## Computed refractive index and maximum zone-centre phonon frequency without LO shift for a set of crystals of three elements

Calculations with PBEsol in VASP supply the refractive index and maximum zone-centre phonon frequency without LO shift of the 16 crystals of three elements gathered in the following table.

```
crystal,long-wavelength refractive index,"max. phonon at Γ, no LO shift (cm⁻¹)"
CaIn2Te4 (I-4),3.1,178.1
Th2SeN2 (I4/mmm),3.0,572.3
MgZn3Se4 (I-42m),2.6,291.9
TiSiO4 (P2_1/c),2.4,846.1
Ga3AlN4 (Amm2),2.4,695.7
ScSbO4 (I4_1/amd),2.2,825.6
HfGe3O8 (Cmmm),2.1,827.3
RbAuBr4 (P2_1/c),2.1,248.4
Si3CO8 (Cmmm),2.1,954.5
MgSc2O4 (R3m),2.0,650.4
MgHfO3 (R-3),2.0,660.5
LiAlO2 (P6_3/mmc),1.7,959.4
BeSeO4 (I-4),1.7,865.5
KAlO2 (Fd-3m),1.6,960.1
KClO3 (Pnma),1.5,958.7
KClO4 (P4_2/nmc),1.5,1097.3
```

Splitting the table, the 11 crystals that contain oxygen average 1.9 in refractive index, and the rest 2.6. Broadly, the refractive index and the maximum zone-centre phonon frequency without LO shift move in opposite directions, with some exceptions. Against this tendency, TiSiO4 has a higher refractive index than MgSc2O4 (2.4 against 2.0) but a higher maximum zone-centre phonon frequency without LO shift (846.1 cm⁻¹ against 650.4 cm⁻¹). Ga3AlN4 and RbAuBr4 likewise run against the tendency, since Ga3AlN4 combines a higher refractive index (2.4 versus 2.1 for RbAuBr4) with a maximum zone-centre phonon frequency without LO shift of 695.7 cm⁻¹, which is higher than the 248.4 cm⁻¹ found for RbAuBr4.